Films with (11-20) faces: ionisation energy and minimum direct gap

In Quantum ESPRESSO 7.5, with PBEsol, the ionisation energy and minimum direct gap were calculated for 9 films with (11-20) faces, and the table reports the results.

| crystal | crystal structure | film | ionisation energy (eV) | minimum direct gap (eV) |
|---|---|---|---|---|
| CsRbSnF6(11-20) | P3m1 | 9.3 Å | 8.2 | 5.1 |
| NaSbO3(11-20) | R-3 | 8.0 Å | 6.9 | 2.0 |
| Na4TlBrCl4(11-20) | R-3m | 8.1 Å | 5.8 | 3.5 |
| AlB4As5(11-20) | R3m | 3.5 Å | 5.5 | 1.5 |
| BaHfS3(11-20) | P3m1 | 4.4 Å | 5.4 | 2.9 |
| GaInBAs3(11-20) | P3m1 | 7.8 Å | 5.0 | 0.9 |
| YCuO2(11-20) | R-3m | 3.5 Å | 4.8 | 2.5 |
| In2SbAs(11-20) | R3m | 8.9 Å | 4.7 | 0.7 |
| Ca2HN(11-20) | P-3m1 | 10.4 Å | 2.5 | 1.1 |

The minimum direct gap and the ionisation energy tend to rise together: crystals with a larger minimum direct gap mostly show a higher ionisation energy. With a minimum direct gap of 2.9 eV, BaHfS3(11-20) exceeds NaSbO3(11-20) (2.0 eV) in this respect, yet the ionisation energy of BaHfS3(11-20), 5.4 eV, is lower than that of NaSbO3(11-20), 6.9 eV.